For 13 crystals that contain aluminium we ran PET-OMAD-S calculations in UPET. The table shows the resulting Young's modulus, transverse speed of sound, bulk modulus and formation energy.

| crystal | Young's modulus (GPa) | transverse speed of sound (km/s) | bulk modulus (GPa) | formation energy (eV/atom) |
|---|---|---|---|---|
| Al2In (I4/mmm) | 30.6 | 1.50 | 56.86 | 0.126 |
| Al2GaBiAs2 (P3m1) | 67.6 | 2.24 | 54.03 | -0.155 |
| Al6SbAs2P3 (P3m1) | 87.0 | 3.22 | 70.52 | -0.411 |
| Al4AsP3 (Pm) | 90.0 | 3.64 | 70.72 | -0.259 |
| Al3Cu (C2/m) | 92.2 | 2.91 | 91.14 | -0.041 |
| TiAlAg2 (P4mm) | 115.1 | 2.40 | 111.94 | -0.165 |
| BaAl2C2 (P-3m1) | 184.2 | 4.02 | 103.77 | 0.014 |
| AlCuIr (Imma) | 202.9 | 2.50 | 200.25 | -0.200 |
| TiNbAl6 (C2/m) | 205.4 | 4.65 | 107.20 | -0.413 |
| Ga3AlN4 (Pm) | 262.8 | 4.37 | 186.78 | -0.830 |
| Y2Sc4AlGaN8 (Fmmm) | 304.5 | 4.89 | 192.28 | -1.610 |
| Sc4AlN5 (C2/m) | 375.3 | 6.01 | 208.75 | -1.896 |
| Al3BN4 (P-43m) | 385.8 | 6.93 | 222.78 | -1.239 |

If you compare pairs of crystals, the one with the higher Young's modulus mostly also has the higher bulk modulus. The tendency does not hold for Ga3AlN4 and AlCuIr. The Young's modulus of Ga3AlN4 is 262.8 GPa and that of AlCuIr is 202.9 GPa, but the bulk modulus of Ga3AlN4 (186.78 GPa) is lower than that of AlCuIr (200.25 GPa). The highest Young's modulus in the table belongs to Al3BN4 (385.8 GPa). The lowest Young's modulus belongs to Al2In (30.6 GPa). Crystals that contain nitrogen (4 of them) have a mean Young's modulus of 332.1 GPa, whereas the other crystals average 119.4 GPa.